## Crystals that contain nitrogen: minimum direct gap and effective electron mass

Calculations with TPSS, run in VASP, provide the minimum direct gap and effective electron mass of the 14 crystals that contain nitrogen in the table below. We use crystal structures that PBE relaxed beforehand.

```
crystal,structure,minimum direct gap (eV),electron mass (mₑ)
AlGaIn2N4,Cm,0.66,0.09
MgGeN2,Pna2_1,2.60,0.23
Al4GaInN6,Cm,2.27,0.23
ScAlN2,R-3m,2.61,0.36
Mg4ZrN4,P-43m,2.78,0.37
Y2InN3,P-3m1,2.02,0.41
Ta3N5,Cmcm,1.50,0.41
Al3GaB2N6,P3m1,3.31,0.43
TiCdSbN,P3m1,0.86,0.45
Al3InB2N6,P3m1,0.89,0.48
Sc2InN3,P-3m1,2.17,0.51
Cs2CdFeGe6N6,Fm-3m,1.77,0.61
Zr3Si3N8,R3,2.50,0.94
YGa2B3N6,P3m1,1.11,1.79
```

Of all entries, YGa2B3N6 has the largest effective electron mass, at 1.79 mₑ, and AlGaIn2N4 the smallest effective electron mass, at 0.09 mₑ. We find no clear pattern between the minimum direct gap and the effective electron mass in these crystals. The mean effective electron mass is 0.90 mₑ among the 3 crystals that contain boron, compared with 0.42 mₑ among the others. These calculations leave open whether every crystal here can be made. Some of them exist only on paper.